Computed maximum atomic spin moment and gap between filled and empty levels for point defects in crystals that contain aluminium

The 6 point defects in crystals that contain aluminium in the table below were calculated with AM05 in VASP 6.6.1, and for each we give the maximum atomic spin moment and gap between filled and empty levels. We used structures that had previously been relaxed with PBE.

```
crystal	crystal structure	defect	max. spin moment of an atom (μB)	gap between filled and empty levels (eV)
Al2O3	R-3c	Zr-doped, cell of 40 atoms	0.7	0.000
LuYAl2O6	Imm2	Lu vacancy, cell of 39 atoms	0.5	0.000
AlIn3P3N	Amm2	In vacancy (next to 1 N), cell of 31 atoms	0.3	0.039
ScAl2InN4	Pm	Ge-doped, cell of 32 atoms	0.3	0.025
Al2AsP	P3m1	Al vacancy (next to 3 As and 1 P), cell of 35 atoms	0.2	0.000
AlGaCu2S4	P-3m1	F interstitial, cell of 33 atoms	0.2	0.000
```

Comparing the gap between filled and empty levels with the maximum atomic spin moment, no clear trend emerges across these crystals.